**Calculated volume per atom and Fermi velocity, crystals of space group I-4m2**

The table lists the volume per atom and Fermi velocity of 11 crystals of space group I-4m2. All values were calculated with PBEsol in GPAW.

| crystal | volume per atom (Å³) | mean Fermi velocity (×10⁵ m/s) |
|---|---|---|
| GaSb | 22.767 | 12.30 |
| InCuAg2 | 16.402 | 12.18 |
| InSb | 26.448 | 12.08 |
| GaGe | 18.271 | 11.66 |
| InGe | 21.965 | 10.45 |
| PdPtGe | 16.298 | 9.80 |
| MgCdGe | 22.154 | 8.65 |
| TiAl2Ag | 15.987 | 3.81 |
| TiAlAgRu | 14.847 | 3.44 |
| Ni2PdPt | 12.780 | 2.55 |
| Ni2AuPd | 13.308 | 2.24 |

The volume per atom ranged from 12.780 Å³ for Ni2PdPt to 26.448 Å³ for InSb. In most pairs of crystals, the one with the higher Fermi velocity also had the larger volume per atom.

An example that did not follow was InCuAg2 against MgCdGe. The Fermi velocity was 12.18 ×10⁵ m/s for InCuAg2 and 8.65 ×10⁵ m/s for MgCdGe, yet the volume per atom of InCuAg2 (16.402 Å³) was smaller than that of MgCdGe (22.154 Å³). Of the crystals in the table, 3 contain palladium. Their mean volume per atom was 14.129 Å³, against 19.855 Å³ for the others.